This entry gives mean nearest-neighbour distance and lattice parameter c for 8 crystals of space group P-4m2 that contain arsenic. The values come from RPBE calculations in GPAW. Unlike the other columns, the mean atomic mass is derived from the formula.

\begin{tabular}{lrrr}
\hline
crystal & mean atomic mass (u) & mean nearest-neighbour distance (Å) & c (Å) \\
\hline
Al2AsP & 40.0 & 2.44 & 5.66 \\
B2SbAs & 54.6 & 2.17 & 5.09 \\
Ga2BiAs & 105.8 & 2.63 & 6.19 \\
Ga2SbAs & 84.0 & 2.60 & 6.05 \\
In2SbAs & 106.6 & 2.77 & 6.47 \\
Al2SbAs & 62.7 & 2.58 & 6.03 \\
Ga2AsP & 61.3 & 2.46 & 5.70 \\
GaAlAs2 & 61.6 & 2.51 & 5.79 \\
\hline
\end{tabular}

The mean nearest-neighbour distance of In2SbAs is 2.77 Å, the largest here. The mean nearest-neighbour distance of B2SbAs is 2.17 Å, the smallest here. Sorted by mean nearest-neighbour distance, the crystals stand in the same order as sorted by lattice parameter c. There is no exception. Down one group: B2SbAs 2.17 Å, Al2SbAs 2.58 Å, Ga2SbAs 2.60 Å, In2SbAs 2.77 Å. The mean nearest-neighbour distance rises at each step.